Table of transverse speed of sound and density for crystals that contain oxygen

The unnamed code was used to calculate transverse speed of sound and density at the PBEsol level for 10 crystals that contain oxygen, and the table reports the values obtained.

| crystal | transverse speed of sound (km/s) | density (g/cm³) |
|---|---|---|
| ThSeO (P4/nmm) | 2.6 | 9.730 |
| IrRu3O8 (Immm) | 3.5 | 8.349 |
| NbBiO4 (P2/c) | 2.7 | 7.759 |
| K3W4O12 (Im-3m) | 4.3 | 7.389 |
| SrTi2PbO6 (P4/mmm) | 4.0 | 6.782 |
| Ba3In2Cl2O5 (I4/mmm) | 2.4 | 5.924 |
| ScAlGaInO6 (R3) | 4.0 | 5.544 |
| ZrGeO4 (C2/m) | 2.4 | 4.870 |
| SrCaZr2O6 (Fm-3m) | 4.3 | 4.842 |
| Na2HIO (Pnma) | 1.4 | 2.632 |

The largest value of density is found for ThSeO, the smallest for Na2HIO. The two values are 9.730 g/cm³ and 2.632 g/cm³. Sorting the entries by density does not produce any recognizable order in transverse speed of sound.